**Computed distance to the site's neighbours and change in volume per atom for point defects in crystals that contain silicon**

For 19 point defects in crystals that contain silicon, the table gives the distance to the site's neighbours and change in volume per atom as calculated with SevenNet-l3i5+D3(BJ) in SevenNet.

```
crystal        crystal structure                      defect  mean distance to neighbours (Å)  change in volume (%)
Si3N4                      I-43d                     6.25% O                            1.818                   0.1
Ag2HgSiTe2Se2                 C2  Li-doped, cell of 32 atoms                            2.624                  −1.4
SiGe3                       C2/m  Sn-doped, cell of 48 atoms                            2.586                   1.2
Si3Ge3N8                      R3   C-doped, cell of 28 atoms                            1.826                   1.3
LaLuSi2O7                     C2                      25% Al                            1.764                   1.5
Mg2TiSiO6                     R3  Bi-doped, cell of 40 atoms                            2.223                   5.9
Si2GeSnO8                   Cmmm  Sb-doped, cell of 48 atoms                            1.985                   1.7
K6Si2O7                   P2_1/c  Cl-doped, cell of 30 atoms                            2.253                   4.4
SrSiO3                       P-1   H-doped, cell of 30 atoms                            1.527                   1.1
Si5GeN8                       Pm   O-doped, cell of 28 atoms                            1.802                  −0.1
Si5SnC6                     P3m1                     4.17% N                            1.931                  −0.4
SiC                         Cmmm   O-doped, cell of 28 atoms                            1.402                  −0.2
Si2SnC3                     Imm2   B-doped, cell of 30 atoms                            1.991                   0.9
SiSe2                       Ibam                     12.5% B                            2.084                  −3.4
LuScSi2O7                     C2   P-doped, cell of 33 atoms                            2.142                   2.5
SiGe9                      I-4m2  Al-doped, cell of 50 atoms                            2.485                   0.6
CoSi                       P2_13                    3.12% Al                            2.558                   1.0
BaSi6N8                     Imm2   C-doped, cell of 30 atoms                            1.746                   0.6
In2SiGeO7                     Cm                    16.7% Mg                            2.118                  −1.3
```

Knowing the change in volume per atom of a crystal here says little about its distance to the site's neighbours. Separating the 7 crystals that contain oxygen from the rest gives mean values of change in volume per atom of 2.3 % and 0.0 %, respectively. Bi-doped Mg2TiSiO6 has the largest change in volume per atom in the table (5.9 %), and SiSe2 with 12.5% B has the smallest change in volume per atom (−3.4 %).